### Crystals of space group Imma that contain oxygen compared by lattice parameter a and band gap

In this section we look at 9 crystals of space group Imma that contain oxygen, whose lattice parameter a and band gap were calculated with LDA in SIESTA 5.4.2 and are given in the table below. The column for the mean atomic mass requires no calculation, as it is given by the formula of each crystal.

```
crystal    a (Å)  band gap (eV)  mean atomic mass (u)
MgSnO2    5.4826           1.55                    44
SnPb3O4   5.5791           0.56                   101
MgAl2O4   5.6039           4.92                    20
MgAlGaO4  5.7460           4.02                    26
ZnCdSiO4  5.7899           1.30                    39
ZnCdGeO4  5.9584           0.63                    45
InCuSnO4  6.0116           0.00                    52
MgZnSnO4  6.0455           0.96                    39
WMoO6     7.4510           0.00                    47
```

For the 4 crystals that contain magnesium, the mean band gap is 2.86 eV, and for all the others it is 0.50 eV. We can see a general tendency here: where the mean atomic mass is higher, the band gap is mostly smaller. The tendency does not hold for MgSnO2 and MgZnSnO4. With a higher mean atomic mass (44 u against 39 u), MgSnO2 still has a larger band gap (1.55 eV against 0.96 eV).